Table of electron affinity, ionisation energy and band gap for films with (11-20) faces

This table holds the electron affinity, ionisation energy and band gap that I calculated for 8 films with (11-20) faces. The calculations were done with r2SCAN+rVV10 in VASP. I took the crystal structures from a previous relaxation with r2SCAN.

```
crystal,crystal structure,film,electron affinity (eV),ionisation energy (eV),band gap (eV)
CsLuS2(11-20),R-3m,7.9 Å,1.59,4.436,2.84
MgSiN2(11-20),R-3m,8.5 Å,1.98,4.856,2.87
SiSn(11-20),wurtzite,"8.4 Å, H-capped",3.18,4.917,1.73
GeSnSeS(11-20),R3m,4.0 Å,3.71,5.037,1.32
Ca3SeS2(11-20),P-6m2,4.0 Å,2.29,5.492,3.20
Al3SbAs2(11-20),P3m1,4.1 Å,3.64,5.753,2.11
CdO(11-20),wurtzite,3.6 Å,4.38,5.864,1.49
NaCNO(11-20),R3m,3.5 Å,1.32,6.887,5.57
```

In this table, knowing the ionisation energy of a crystal tells me little about its electron affinity.